Listed below are 12 crystals of space group Imm2 with their volume per atom, formation energy and density, calculated in Quantum ESPRESSO 7.5 at the PBE level.

| crystal | volume per atom (Å³) | formation energy (eV/atom) | density (g/cm³) |
|---|---|---|---|
| ZrTiCrN3 | 10.312 | -1.2662 | 6.256 |
| HfAl2PbO6 | 10.880 | -2.5763 | 8.175 |
| Sc4GaIn2N7 | 11.706 | -0.9551 | 5.849 |
| MgZn2O3 | 12.266 | -1.8139 | 4.582 |
| Co2Ni2RuSi10 | 13.456 | -0.3973 | 5.078 |
| W3Si5Ge | 13.960 | -0.2537 | 10.105 |
| KLi2AuO2 | 15.936 | -0.9783 | 4.896 |
| HfTi3 | 18.769 | 0.0330 | 7.124 |
| AlGaInP3 | 22.637 | -0.4154 | 3.722 |
| Si4Ge3Sn3 | 25.838 | 0.1215 | 4.411 |
| SrZrAu2Se4 | 28.058 | -0.7819 | 6.574 |
| AlIn2SbAs2 | 29.605 | -0.2265 | 4.938 |

As a tendency, the crystals with the higher formation energies also have the larger volumes per atom. W3Si5Ge and SrZrAu2Se4 depart from this tendency. The formation energy of W3Si5Ge is higher (-0.2537 eV/atom against -0.7819 eV/atom), but its volume per atom is smaller (13.960 Å³ against 28.058 Å³). AlIn2SbAs2 shows the largest volume per atom in the table, 29.605 Å³. The smallest volume per atom, 10.312 Å³, belongs to ZrTiCrN3. The 3 crystals that contain oxygen have a mean volume per atom of 13.027 Å³, the others a mean of 19.371 Å³.